The following table holds calculated values. It gives the energy above the bulk and mean nearest-neighbour distance for 9 single layers that contain sulfur. The calculations used PBE+D3(BJ) in SIESTA 5.4.2.

```
crystal   energy above the bulk (J/m²)  mean nearest-neighbour distance (Å)
Ga2SeS                           0.323                                 2.43
GaInS2                           0.332                                 2.46
ZnCdP2S6                         0.341                                 2.18
SnS2                             0.369                                 2.61
InS                              0.373                                 2.56
SnSeS                            0.374                                 2.66
Sn3Se5S                          0.435                                 2.70
GeSeS                            0.437                                 2.51
Bi2Te2S                          0.488                                 3.03
```

The table shows a tendency. The energy above the bulk mostly grows with the mean nearest-neighbour distance. Compare SnS2 with GeSeS. The mean nearest-neighbour distance is larger for SnS2 (2.61 Å against 2.51 Å). The energy above the bulk is lower for SnS2 (0.369 J/m² against 0.437 J/m²). This runs against the tendency. Bi2Te2S has the highest energy above the bulk in the table, at 0.488 J/m². Ga2SeS has the lowest, at 0.323 J/m².